### Survey of point defects in crystals that contain potassium: defect formation energy and maximum shift of a host atom

This table gives calculated defect formation energy and maximum shift of a host atom for 9 point defects in crystals that contain potassium. The method is MACE-MPA-0, and the program is MACE.

| crystal | crystal structure | defect | defect formation energy (eV) | max. shift of a host atom (Å) |
|---|---|---|---|---|
| K3NdP2O8 | P2_1/m | O vacancy (site 6 of 6), cell of 27 atoms | 5.013 | 0.33 |
| K2MnPI | Ima2 | K interstitial, cell of 31 atoms | 0.231 | 2.35 |
| KTaO3 | P4/mmm | O vacancy (site 1 of 2), −1% biaxial strain in the (001) plane, cell of 29 atoms | 5.614 | 0.10 |
| K4ZnP2 | R-3m | P vacancy, cell of 27 atoms | 2.345 | 0.40 |
| K4IrO4 | I4/m | Ir interstitial, cell of 37 atoms | 2.228 | 1.13 |
| K3Mn2Cl7 | I4/mmm | Cl vacancy (site 3 of 3), cell of 23 atoms | 2.415 | 0.28 |
| KH | rock salt | K interstitial, cell of 33 atoms | 1.914 | 0.53 |
| KNaTe | Pnma | Te vacancy, cell of 23 atoms | 3.510 | 0.17 |
| K2S | antifluorite | K interstitial, cell of 25 atoms | 0.609 | 0.19 |

Crystals with a larger maximum shift of a host atom mostly have a lower defect formation energy. The P vacancy in K4ZnP2 and the K interstitial in K2S go against the tendency. With 0.40 Å against 0.19 Å, the maximum shift of a host atom of the P vacancy in K4ZnP2 is larger, while its defect formation energy, 2.345 eV, is higher than that of the K interstitial in K2S, 0.609 eV.

Averaged over the 3 crystals that contain phosphorus, the maximum shift of a host atom is 1.03 Å. For the remaining crystals it is 0.40 Å. The largest maximum shift of a host atom belongs to the K interstitial in K2MnPI (2.35 Å), the smallest maximum shift of a host atom to the O vacancy in KTaO3 (0.10 Å). The defects are neutral, and their energies refer to atoms exchanged with the pure elements.